**Computed densities of states near the Fermi level for crystals that contain tungsten**

Using CP2K, I obtained the densities of states near the Fermi level of 18 crystals that contain tungsten at the PBE level. These calculated values are listed in the table. Before these calculations, I had relaxed all structures with PBE+D3(BJ). The mean atomic mass follows from the formula and does not depend on the calculations.

```
crystal           DOS within 0.2 eV of the Fermi level (states/eV per atom)  mean atomic mass (u)
PtWS4 (R3m)                                                            0.47                    85
WMoP2I2 (P-6m2)                                                        0.65                    99
TiWTe2Se2 (P3m1)                                                       0.42                   107
NbWSe2S2 (P3m1)                                                        0.46                    83
WS3 (ReO3 type)                                                        0.63                    70
NbWSe4 (P-6m2)                                                         0.46                    99
NbWSe2S2 (P-6m2)                                                       0.47                    83
NbWTeS3 (P3m1)                                                         0.47                    83
TaWTe2Se2 (P3m1)                                                       0.54                   130
TiWSe2S2 (P-6m2)                                                       0.20                    76
ReWTe2Se2 (P3m1)                                                       0.50                   131
VWAs2Cl2 (P-6m2)                                                       0.61                    76
NbWS4 (P-6m2)                                                          0.42                    67
WSe3 (P4/nmm)                                                          0.33                   105
TiWSe3S (P3m1)                                                         0.20                    83
VWSe3S (P3m1)                                                          0.18                    84
ReWTeS3 (P3m1)                                                         0.43                    99
TaWSe2S2 (P3m1)                                                        0.43                    98
```

The density of states near the Fermi level and the mean atomic mass show no consistent relation across these crystals.